We computed the volume per atom and shear modulus of 19 crystals that contain cadmium at the PBEsol level in VASP, and the table gathers the values.

| crystal | volume per atom (Å³) | shear modulus (GPa) |
|---|---|---|
| Cs2MgCdBr6 (P-3m1) | 32.84 | 4 |
| MgCd3 (Cu3Au type) | 20.57 | 12 |
| Cd4Te3S (P-43m) | 31.66 | 15 |
| Cd4Te2SeS (Pmm2) | 30.17 | 15 |
| Cd4TeS3 (P3m1) | 26.97 | 15 |
| Cd4HgSe5 (I-4) | 28.39 | 15 |
| BaCd2Sb2 (P-3m1) | 31.60 | 16 |
| Cd2SeS (I-42d) | 26.46 | 16 |
| ZnCd3Te2S2 (Cmm2) | 27.66 | 18 |
| Zn2Cd4Se3S3 (P3m1) | 24.53 | 19 |
| CdSnTeSe (Pmm2) | 27.66 | 20 |
| Mg2BeCdS4 (Cm) | 20.73 | 22 |
| CdCu (P4/mmm) | 15.45 | 28 |
| Be3CdTe4 (P-43m) | 24.95 | 28 |
| Zn3CdO4 (Pmm2) | 12.81 | 32 |
| Cd6SeS5 (P-3m1) | 20.21 | 36 |
| La2CdSnO6 (P2_1/c) | 14.13 | 51 |
| HfCdN2 (P3m1) | 13.40 | 63 |
| HfCdO3 (R3c) | 12.61 | 77 |

Crystals with a larger volume per atom tend to have a lower shear modulus, though not necessarily without exceptions. The trend does not hold for ZnCd3Te2S2 and MgCd3. Although the volume per atom of ZnCd3Te2S2 is larger (27.66 Å³ versus 20.57 Å³), its shear modulus (18 GPa) is higher than that of MgCd3 (12 GPa). HfCdO3 has the highest shear modulus in the table, at 77 GPa, and Cs2MgCdBr6 has the lowest shear modulus, at 4 GPa. Although their volume per atom is nearly identical, 12.81 Å³ for Zn3CdO4 and 12.61 Å³ for HfCdO3, the two differ clearly in shear modulus, with 32 GPa and 77 GPa. Averaged over the 3 crystals that contain oxygen, the shear modulus is 53 GPa. For the remaining crystals it is 21 GPa.